For 12 crystals of space group I-42m that contain sulfur, the band gap, mean nearest-neighbour distance and lattice parameter c were calculated with PBE in SIESTA and are given in the table.

```
crystal     band gap (eV)  mean nearest-neighbour distance (Å)   c (Å)
Li2TiCu2S4           1.47                                2.341  10.252
Li4TiS4              2.39                                2.379  10.826
ZnAg2SiS4            1.19                                2.307  12.123
ZnAg2GeS4            0.46                                2.379  12.214
ZnAg2SnS4            0.22                                2.457  12.318
TiCu4S4              1.47                                2.332  10.709
ZnAg2PbS4            0.00                                2.466  12.134
Zr3HfS8              0.88                                2.521  12.892
Mg2GaCuS4            1.58                                2.374  11.056
Li3PS4               2.78                                2.225  10.162
ZnAu2GeS4            0.00                                2.378  12.087
Cu2ZnSnS4            0.00                                2.346  10.968
```

The values of lattice parameter c span from 12.892 Å for Zr3HfS8 down to 10.162 Å for Li3PS4. A larger lattice parameter c mostly goes with a larger mean nearest-neighbour distance in this table. ZnAg2SiS4 has a larger lattice parameter c than Li4TiS4, 12.123 Å against 10.826 Å. Its mean nearest-neighbour distance is nevertheless smaller, 2.307 Å against 2.379 Å. Crystals that contain lithium, 3 in number, have a mean lattice parameter c of 10.413 Å, while the rest average 11.833 Å.